## Computed values for films with (100) faces: band gap and electron affinity

With r2SCAN in the unnamed code, the band gap and electron affinity were calculated for 17 films with (100) faces. The results are listed in the table.

```json
[
  {"crystal": "Cd3SeS2(100)", "crystal structure": "Imm2", "film": "4.2 Å", "band gap (eV)": 2.420, "electron affinity (eV)": 3.716},
  {"crystal": "Sn2Te5(100)", "crystal structure": "C2/m", "film": "5.8 Å", "band gap (eV)": 1.194, "electron affinity (eV)": 3.635},
  {"crystal": "ThSiO4(100)", "crystal structure": "I4_1/amd", "film": "10.7 Å", "band gap (eV)": 4.917, "electron affinity (eV)": 2.216},
  {"crystal": "GaAlAs2(100)", "crystal structure": "Pmn2_1", "film": "6.1 Å", "band gap (eV)": 0.629, "electron affinity (eV)": 4.845},
  {"crystal": "LaClO(100)", "crystal structure": "P4/nmm", "film": "12.4 Å", "band gap (eV)": 4.569, "electron affinity (eV)": 1.314},
  {"crystal": "MgZn4S5(100)", "crystal structure": "Imm2", "film": "7.6 Å", "band gap (eV)": 3.196, "electron affinity (eV)": 3.204},
  {"crystal": "HfO2(100)", "crystal structure": "P4_2/nmc", "film": "5.4 Å", "band gap (eV)": 3.100, "electron affinity (eV)": 1.839},
  {"crystal": "Cu2GeS3(100)", "crystal structure": "Imm2", "film": "9.4 Å", "band gap (eV)": 0.400, "electron affinity (eV)": 4.889},
  {"crystal": "ZrO2(100)", "crystal structure": "Pca2_1", "film": "13.1 Å", "band gap (eV)": 4.054, "electron affinity (eV)": 3.492},
  {"crystal": "BaZrO3(100)", "crystal structure": "I4/mcm", "film": "6.0 Å", "band gap (eV)": 4.077, "electron affinity (eV)": 0.872},
  {"crystal": "LiSiNO(100)", "crystal structure": "Pca2_1", "film": "7.9 Å", "band gap (eV)": 4.087, "electron affinity (eV)": 2.105},
  {"crystal": "Al2O3(100)", "crystal structure": "C2/m", "film": "5.8 Å", "band gap (eV)": 5.168, "electron affinity (eV)": 2.138},
  {"crystal": "Hf2N2O(100)", "crystal structure": "C2/m", "film": "4.4 Å", "band gap (eV)": 1.944, "electron affinity (eV)": 3.095},
  {"crystal": "TiO2(100)", "crystal structure": "Pbcn", "film": "9.1 Å", "band gap (eV)": 2.848, "electron affinity (eV)": 5.262},
  {"crystal": "Ag3AsS4(100)", "crystal structure": "Pmn2_1", "film": "15.5 Å", "band gap (eV)": 1.326, "electron affinity (eV)": 4.602},
  {"crystal": "Mg2ZnCdSe4(100)", "crystal structure": "I-42m", "film": "14.8 Å", "band gap (eV)": 0.882, "electron affinity (eV)": 5.343},
  {"crystal": "KLaTi2O6(100)", "crystal structure": "I-42m", "film": "5.5 Å", "band gap (eV)": 3.488, "electron affinity (eV)": 1.754}
]
```

The band gap ranges from 0.400 eV for Cu2GeS3(100) to 5.168 eV for Al2O3(100). Crystals with a larger band gap mostly have a smaller electron affinity. This is a tendency, not a strict rule. One exception is ThSiO4(100) compared with KLaTi2O6(100): ThSiO4(100) has the larger band gap of the two (4.917 eV against 3.488 eV), yet its electron affinity is larger (2.216 eV against 1.754 eV). The band gap is almost equal for ZrO2(100) (4.054 eV) and BaZrO3(100) (4.077 eV). The electron affinity, however, is 3.492 eV for ZrO2(100) and 0.872 eV for BaZrO3(100).